The following table gives the calculated minimum direct gaps of 10 crystals that contain bismuth. The calculations were carried out with PBEsol in Elk. Prior to these calculations, the structures had been relaxed with PBE. The mean atomic mass given in the table is not a result of the calculations but follows directly from the formula.

| crystal | mean atomic mass (u) | minimum direct gap (eV) |
|---|---|---|
| AlBiO3 (R3m) | 56.79 | 2.93 |
| KBiO2 (R-3m) | 70.02 | 1.65 |
| Bi2SO2 (I4/mmm) | 96.40 | 1.54 |
| NaBiO2 (R-3m) | 65.99 | 1.49 |
| LiBiO2 (R-3m) | 61.98 | 1.36 |
| LiBiO3 (R-3) | 52.78 | 1.26 |
| Bi2SeO2 (I4/mmm) | 105.79 | 1.26 |
| Li3Bi (Fm-3m) | 57.45 | 0.95 |
| Li3Bi (P6_3/mmc) | 57.45 | 0.80 |
| BeBi3PS4 (P-43m) | 88.35 | 0.71 |

For these crystals, knowledge of the minimum direct gap gives no clear indication of the mean atomic mass. In the series LiBiO2 1.36 eV, NaBiO2 1.49 eV, KBiO2 1.65 eV, in which a single element is replaced by the next one down its group, the minimum direct gap rises at each step.